# Survey of crystals of space group P3m1: Young's modulus and elastic constant C12

Below are 11 crystals of space group P3m1 with their Young's modulus and elastic constant C12. Every value comes from a PET-OMAD-S calculation in UPET.

```
crystal     Young's modulus (GPa)  C12 (GPa)
MgZnCdTe3                    39.1       30.3
Mg2BeAsP                     76.8       38.7
Cd8Te3Se4S                   38.5       39.4
SiGePbC                     113.0       51.3
Al3BAs2P2                   112.4       56.1
Y3Ga2InN6                   102.7       97.7
AlNiCu                      159.4      102.9
AlGa2In3N6                  177.6      108.3
ScGa3In2N6                  171.7      109.9
HfTa4WC6                    407.5      178.1
AlWPC                       120.2      190.9
```

The Young's modulus and the elastic constant C12 tend to rise together: a higher Young's modulus usually comes with a higher elastic constant C12. Compare AlGa2In3N6 with AlWPC: a higher Young's modulus for AlGa2In3N6 (177.6 GPa against 120.2 GPa) comes with a lower elastic constant C12 (108.3 GPa against 190.9 GPa). Another exception: SiGePbC has a higher Young's modulus than Y3Ga2InN6 (113.0 GPa against 102.7 GPa), yet its elastic constant C12 is lower, 51.3 GPa compared with 97.7 GPa. Averaged over the 3 crystals that contain carbon, the Young's modulus is 213.6 GPa. For the remaining crystals it is 109.8 GPa. The Young's modulus ranges from 38.5 GPa for Cd8Te3Se4S to 407.5 GPa for HfTa4WC6.